**Transverse speed of sound, elastic constant C13 and mean nearest-neighbour distance of crystals that contain gold**

For 17 crystals that contain gold, the table gives transverse speed of sound, elastic constant C13 and mean nearest-neighbour distance as calculated with PET-OMat-S in UPET.

| crystal | structure | transverse speed of sound (km/s) | C13 (GPa) | mean nearest-neighbour distance (Å) |
|---|---|---|---|---|
| Zn2AuRe | P4/mmm | 1.48 | 113 | 2.725 |
| InAu2Pd | P4/mmm | 1.35 | 110 | 2.919 |
| Au5Sb | R32 | 1.04 | 109 | 2.949 |
| GaAuO2 | R-3m | 2.36 | 92 | 2.048 |
| CuAu2Pt3Sn6 | P-3m1 | 1.40 | 75 | 2.728 |
| AuPtSn2 | P-3m1 | 1.34 | 74 | 2.769 |
| Zn2CuAuGe2 | R3m | 1.39 | 74 | 2.518 |
| NiAuSb2 | P-3m1 | 1.73 | 67 | 2.683 |
| CuAu3Sn4 | P-3m1 | 1.49 | 53 | 2.761 |
| In2AgAuPd2 | P-6m2 | 1.08 | 53 | 2.758 |
| BaGa4Au3 | P4/mmm | 1.38 | 48 | 2.775 |
| InAgAu4Sn6 | P3m1 | 1.04 | 48 | 2.867 |
| In2Au2Bi | P3m1 | 0.71 | 43 | 2.872 |
| NaAuCl2 | P4/mmm | 0.94 | 34 | 2.750 |
| GaAuBi2 | P3m1 | 0.63 | 33 | 2.795 |
| InAuSn2 | P-3m1 | 0.92 | 25 | 2.932 |
| GaAuTe2 | R3m | 1.32 | 23 | 2.697 |

Looking at the mean nearest-neighbour distance alone, the range runs from 2.048 Å for GaAuO2 to 2.949 Å for Au5Sb. Crystals with a larger mean nearest-neighbour distance mostly have a lower transverse speed of sound, though not without exceptions. InAu2Pd runs against this: its mean nearest-neighbour distance is larger than that of NaAuCl2 (2.919 Å against 2.750 Å), yet its transverse speed of sound, 1.35 km/s, is higher than the 0.94 km/s of NaAuCl2.